The table lists the maximum atomic spin moment, surface energy and density of states near the Fermi level of 12 films with (110) faces that contain nickel. All values were calculated with PBE in VASP.

```
crystal          crystal structure    film  max. spin moment of an atom (μB)  surface energy (J/m²)  DOS within 0.2 eV of the Fermi level (states/eV per atom)
Fe3Ni2(110)                 I4/mmm   7.1 Å                             2.951                   2.35                                                      1.055
FeNi3B2(110)                  Fmm2   5.4 Å                             2.597                   2.33                                                      0.866
Fe4Ni3(110)                   C2/m   7.9 Å                             2.740                   2.14                                                      1.056
Fe2NiRu(110)                P4/mmm   6.3 Å                             2.970                   2.09                                                      1.583
Ni3Pt(110)                    C2/m   8.8 Å                             0.805                   2.09                                                      1.550
Fe3Co2Ni(110)               P4/mmm   8.1 Å                             2.943                   2.02                                                      0.727
Fe2CoNi(110)                P4/mmm   4.1 Å                             2.927                   1.89                                                      0.759
NiMoSi(110)           half-Heusler   4.0 Å                             0.000                   1.70                                                      0.730
ZnAl3FeNi3(110)               P4mm   8.3 Å                             2.083                   1.68                                                      0.686
MnNi2Si(110)               Heusler   6.0 Å                             3.786                   1.50                                                      0.548
MnAlNiPd(110)                 P4mm   6.3 Å                             3.923                   1.40                                                      0.472
MnNiSb(110)           half-Heusler  10.4 Å                             3.835                   1.19                                                      0.366
```

No crystal in the table has a surface energy above that of Fe3Ni2(110), which is 2.35 J/m². None has a surface energy below that of MnNiSb(110), which is 1.19 J/m². The table shows a tendency. The density of states near the Fermi level mostly grows with the surface energy. Fe3Ni2(110) and Fe2NiRu(110) go against this tendency. The surface energy of Fe3Ni2(110) is higher, at 2.35 J/m² against 2.09 J/m². Yet its density of states near the Fermi level is lower, at 1.055 states/eV per atom against 1.583 states/eV per atom. Likewise, FeNi3B2(110) has a higher surface energy than Ni3Pt(110), with 2.33 J/m² against 2.09 J/m². Despite this, the density of states near the Fermi level of FeNi3B2(110) is lower than that of Ni3Pt(110), with 0.866 states/eV per atom against 1.550 states/eV per atom. 3 crystals in the table contain manganese. Their mean surface energy is 1.36 J/m². The mean for the other crystals is 2.03 J/m².